### Table of formation energy and mean nearest-neighbour distance for crystals of space group P-6m2 that contain nitrogen

For 9 crystals of space group P-6m2 that contain nitrogen, the table gives the formation energy and mean nearest-neighbour distance as calculated with rev-vdW-DF2 in VASP.

```
crystal   formation energy (eV/atom)  mean nearest-neighbour distance (Å)
Ga2InBN4                        0.47                               1.8606
WMoBr2N2                        0.03                               2.3588
BeSiN2                         -0.29                               1.6880
BaInH2N                         0.14                               2.3469
K4NCl                          -0.29                               2.9816
MnBN2                          -0.08                               1.6294
ScAlB2N4                       -0.15                               1.7551
B4AsN3                          0.18                               1.6246
HgGePN                          1.22                               2.3320
```

No clear relation between mean nearest-neighbour distance and formation energy emerges from the table. The mean nearest-neighbour distance of K4NCl, 2.9816 Å, is the largest in the table, and that of B4AsN3, 1.6246 Å, is the smallest.